A table of point defects in crystals that contain calcium with distance to the site's neighbours and change in volume per atom

The table below has 11 point defects in crystals that contain calcium in it. The columns are distance to the site's neighbours and change in volume per atom. None of it is measured. It all comes from PET-OMAD-S runs in UPET 0.3.1.

<table>
<tr><th>crystal</th><th>crystal structure</th><th>defect</th><th>mean distance to neighbours (Å)</th><th>change in volume (%)</th></tr>
<tr><td>Ca2CdGe</td><td>Fmmm</td><td>25% Hf</td><td>3.37</td><td>−5.92</td></tr>
<tr><td>CaTl</td><td>CsCl type</td><td>12.5% Hf</td><td>3.14</td><td>−3.37</td></tr>
<tr><td>Ca3As2P</td><td>P-62m</td><td>Sc-doped, cell of 36 atoms</td><td>2.80</td><td>−1.63</td></tr>
<tr><td>SrCaH4</td><td>P4/mmm</td><td>12.5% O</td><td>2.61</td><td>−0.53</td></tr>
<tr><td>Ca2AsCl</td><td>P3m1</td><td>S-doped, cell of 36 atoms</td><td>2.75</td><td>−0.27</td></tr>
<tr><td>CaAl2Ge2</td><td>P-3m1</td><td>Zn-doped, cell of 30 atoms</td><td>2.57</td><td>−0.23</td></tr>
<tr><td>Ca2AlCd2As</td><td>P-6</td><td>Ge-doped, cell of 36 atoms</td><td>2.92</td><td>−0.18</td></tr>
<tr><td>CaHfAs2</td><td>R-3m</td><td>Sc-doped, −0.5% biaxial strain in the (0001) plane, cell of 28 atoms</td><td>2.72</td><td>0.19</td></tr>
<tr><td>Ca2InN</td><td>Cmcm</td><td>12.5% C</td><td>2.49</td><td>0.96</td></tr>
<tr><td>SrCaZn4P4</td><td>C2/m</td><td>In-doped, cell of 30 atoms</td><td>2.53</td><td>1.91</td></tr>
<tr><td>Ca2CuGe</td><td>Amm2</td><td>25% Cd</td><td>2.70</td><td>3.16</td></tr>
</table>

Put the change in volume per atom next to the distance to the site's neighbours. Mostly, when one goes up, the other goes down. The trend isn't perfect. Compare Ge-doped Ca2AlCd2As with SrCaH4 with 12.5% O. Change in volume per atom: −0.18 % and −0.53 %. Distance to the site's neighbours: 2.92 Å and 2.61 Å. So Ge-doped Ca2AlCd2As has the larger change in volume per atom, but its distance to the site's neighbours is larger. The distance to the site's neighbours runs from 2.49 Å for Ca2InN with 12.5% C up to 3.37 Å for Ca2CdGe with 25% Hf.